## Crystals of space group Pmm2 that contain phosphorus: calculated band gap, Poisson's ratio and transverse speed of sound

The following table summarizes the band gap, Poisson's ratio and transverse speed of sound of 7 crystals of space group Pmm2 that contain phosphorus, as calculated with the unnamed code at the r2SCAN level.

| crystal | band gap (eV) | Poisson's ratio | transverse speed of sound (km/s) |
|---|---|---|---|
| Al5InP6 | 1.706 | 0.265 | 4.1 |
| AlGaSbP | 0.585 | 0.246 | 3.1 |
| Ga6Sb3AsP2 | 0.486 | 0.236 | 2.9 |
| AlTlAsP | 0.470 | 0.277 | 2.5 |
| Al3In3Sb2AsP3 | 0.170 | 0.270 | 2.8 |
| In6Sb3AsP2 | 0.000 | 0.288 | 2.2 |
| AlGa3Bi3P | 0.000 | 0.261 | 2.1 |

A tendency for the band gap to be larger in crystals whose transverse speed of sound is higher can be seen in the table. Contrary to this tendency, Al3In3Sb2AsP3 has a higher transverse speed of sound than AlTlAsP (2.8 km/s against 2.5 km/s), while its band gap is smaller (0.170 eV against 0.470 eV).